In the table below are the density and lattice parameter a of 10 crystals of space group P3m1 that contain antimony. These values were not taken from elsewhere but calculated by us with optB88-vdW in CP2K 2026.2. Unlike the other columns, the mean atomic mass was not calculated but taken from the formula of each crystal.

| crystal | density (g/cm³) | a (Å) | mean atomic mass (u) |
|---|---|---|---|
| GaIn2Sb2As | 5.255 | 4.52 | 102.97 |
| InAlSb2 | 4.787 | 4.54 | 96.33 |
| GaIn5SbAs5 | 5.252 | 4.40 | 95.02 |
| AlInSbAs | 4.679 | 4.39 | 84.62 |
| In6SbP5 | 4.715 | 4.30 | 80.46 |
| AlGaSbAs | 4.527 | 4.22 | 73.35 |
| AlGa5SbAs5 | 4.808 | 4.13 | 72.66 |
| AlInSbN | 5.124 | 3.96 | 69.39 |
| Ga6SbP5 | 4.263 | 3.98 | 57.91 |
| Al6SbP5 | 2.731 | 3.96 | 36.54 |

In most cases, the crystals whose lattice parameter a is larger are also those whose mean atomic mass is higher. This tendency does not hold everywhere. InAlSb2 has a larger lattice parameter a than GaIn2Sb2As (4.54 Å against 4.52 Å), yet its mean atomic mass of 96.33 u is lower than the 102.97 u of GaIn2Sb2As. Along Al6SbP5 3.96 Å, Ga6SbP5 3.98 Å, In6SbP5 4.30 Å, where only one element is replaced by the next one down its group, each step brings a rise in the lattice parameter a.